# Calculated band gap and effective electron mass for crystals that contain indium

The table summarizes the band gap and effective electron mass computed for 12 crystals that contain indium, using the TPSS method as implemented in VASP 6.6.1. The crystal structures had been relaxed beforehand with r2SCAN. Mean atomic masses were obtained from the formulae rather than from the calculations.

```
crystal             band gap (eV)  electron mass (mₑ)  mean atomic mass (u)
Al2Ga3InAs5P (Cm)           0.830               0.063                    65
Al5InSbAs5 (Pm)             1.025               0.194                    62
In2O3 (Pbcn)                1.028               0.142                    56
YScIn2N4 (I-4m2)            1.201               0.177                    52
AlIn5WO12 (P1)              2.415               0.277                    51
LaMgInO4 (I4mm)             1.670               0.279                    49
ScInN2 (P2/m)               1.584               0.322                    47
Sc2AlIn3N6 (P2/m)           0.977               0.132                    45
Al3In3WO12 (R3)             2.950               0.354                    42
YSc4AlIn2N8 (C2/m)          1.188               0.386                    40
InBO3 (R-3c)                3.035               0.425                    35
Y2ScAl8InN12 (Cm)           2.767               0.348                    30
```

In most cases, the effective electron mass is larger where the band gap is larger. An exception is provided by AlIn5WO12 and YSc4AlIn2N8: AlIn5WO12 has the larger band gap (2.415 eV against 1.188 eV), yet its effective electron mass is smaller (0.277 mₑ against 0.386 mₑ).

Among the crystals listed, InBO3 exhibits the largest effective electron mass, at 0.425 mₑ, while Al2Ga3InAs5P exhibits the smallest, at 0.063 mₑ. YScIn2N4 and YSc4AlIn2N8 have nearly the same band gap (1.201 eV and 1.188 eV) but clearly different effective electron masses (0.177 mₑ and 0.386 mₑ).